The lattice parameter a and c-axis Drude plasma energy tabulated here were calculated for 6 crystals of space group R-3m that contain silicon. The calculations used PBEsol and were run in the unnamed code.

```
crystal,a (Å),c-axis Drude plasma energy (eV)
SrSi2,3.89,2.757
BaSi2,3.94,2.779
CaSi2,3.81,2.920
ZrNbSi2,3.67,2.988
TiTaSi2,3.56,4.071
ZrTaSi2,3.69,4.312
```

At 4.312 eV, the c-axis Drude plasma energy of ZrTaSi2 exceeds that of every other entry, and at 2.757 eV, the c-axis Drude plasma energy of SrSi2 is below all the rest. Taken as a whole, the table suggests that a lower c-axis Drude plasma energy usually accompanies a larger lattice parameter a. One departure from the trend involves BaSi2 and SrSi2. The lattice parameter a is 3.94 Å for BaSi2 and 3.89 Å for SrSi2, whereas the c-axis Drude plasma energy is 2.779 eV and 2.757 eV respectively, so the c-axis Drude plasma energy of BaSi2 is higher despite its larger lattice parameter a. Moving down the group within the series CaSi2 2.920 eV, SrSi2 2.757 eV, BaSi2 2.779 eV, the c-axis Drude plasma energy goes up at some steps and down at others.